The table lists the change in volume per atom and gap between filled and empty levels of 8 iron-doped crystals that contain germanium. All values were calculated with PBEsol in VASP.

| crystal | crystal structure | defect | change in volume (%) | gap between filled and empty levels (eV) |
|---|---|---|---|---|
| MgGeN2 | P3m1 | Fe-doped, +2% biaxial strain in the (0001) plane, cell of 36 atoms | -0.8 | 0.231 |
| Co4Si3Ge | R3 | Fe-doped, cell of 32 atoms | 0.1 | 0.000 |
| Si2GeN4 | Pm | Fe-doped, cell of 28 atoms | 1.6 | 0.000 |
| SiGeO4 | C222_1 | Fe-doped, cell of 24 atoms | 1.6 | 0.868 |
| Co8Si7Ge | R3 | Fe-doped, cell of 32 atoms | 0.1 | 0.000 |
| Mg2SiGeN4 | P2_1 | Fe-doped, cell of 32 atoms | 1.2 | 0.146 |
| GeO2 | P4_2/mnm | Fe-doped, cell of 24 atoms | -0.8 | 0.437 |
| Si3GeO8 | Immm | Fe-doped, cell of 36 atoms | 1.0 | 0.462 |

In this table, the change in volume per atom says little about the gap between filled and empty levels.